## Films that contain aluminium: work function and net spin moment per atom

The work function and net spin moment per atom of 8 films that contain aluminium fill the table below. None of these numbers is measured. VASP computes them all with PBE. We take the structures as relaxed with PBEsol and do not relax them again.

```json
[
  {"crystal": "MnAlGe(100)", "crystal structure": "P4/nmm", "film": "3.8 Å", "work function (eV)": 4.464, "net moment per atom (μB)": 1.00},
  {"crystal": "Ti2ZnAl(110)", "crystal structure": "–", "film": "9 Å, Al at the surface", "work function (eV)": 4.583, "net moment per atom (μB)": 0.18},
  {"crystal": "AlCo2Ir(010)", "crystal structure": "Immm", "film": "6.1 Å", "work function (eV)": 4.856, "net moment per atom (μB)": 0.81},
  {"crystal": "ZnAlGa2Co4(110)", "crystal structure": "–", "film": "8 Å, Zn at the surface", "work function (eV)": 4.774, "net moment per atom (μB)": 0.10},
  {"crystal": "AlFeCo2(110)", "crystal structure": "Heusler", "film": "6.0 Å", "work function (eV)": 4.752, "net moment per atom (μB)": 1.21},
  {"crystal": "AlFe(110)", "crystal structure": "CsCl type", "film": "6.0 Å", "work function (eV)": 4.712, "net moment per atom (μB)": 0.79},
  {"crystal": "AlFe3(111)", "crystal structure": "Cu3Au type", "film": "10.4 Å", "work function (eV)": 4.801, "net moment per atom (μB)": 1.65},
  {"crystal": "Al2Fe3Co5(110)", "crystal structure": "–", "film": "10 Å, Al at the surface", "work function (eV)": 4.673, "net moment per atom (μB)": 1.43}
]
```

In these crystals, the net spin moment per atom does not follow the work function in any clear way. On average, the work function comes to 4.764 eV for the 4 crystals that contain cobalt and to 4.640 eV for the rest. AlCo2Ir(010) has the largest work function in the table, 4.856 eV, while MnAlGe(100) has the smallest, 4.464 eV.